The following table summarises effective electron mass and effective hole mass for 9 crystals that contain cadmium. The values were computed in CP2K at the PBE level. The crystal structures had been relaxed beforehand with r2SCAN.

```
crystal       structure  electron mass (mₑ)  hole mass (mₑ)
CdSnO3             Pnma                0.15           2.027
Mg3Zn2Cd3Te8         Pm                0.10           0.265
Zn2Cd4Se3S3        P3m1                0.10           0.290
Mg2Zn3CdO6           Cm                0.20           0.636
CaCd3C4O12          P-1                0.73           2.925
CdS              P6_3mc                0.12           0.306
MgZnCdO3             Cm                0.18           0.562
Cd6Te4SeS            P3                0.06           0.163
MgCdSn2O6            R3                0.22           2.196
```

At the ends of the range of the effective hole mass stand CaCd3C4O12 (2.925 mₑ) and Cd6Te4SeS (0.163 mₑ). The effective hole mass and the effective electron mass tend to rise together, with a larger effective hole mass usually accompanied by a larger effective electron mass.

The tendency does not hold for CdSnO3 compared with Mg2Zn3CdO6. With effective hole mass values of 2.027 mₑ and 0.636 mₑ, their effective electron masses are 0.15 mₑ and 0.20 mₑ, so the effective electron mass of CdSnO3 is smaller. If the table is divided, the 5 crystals that contain oxygen give a mean effective hole mass of 1.669 mₑ, and the others give 0.256 mₑ.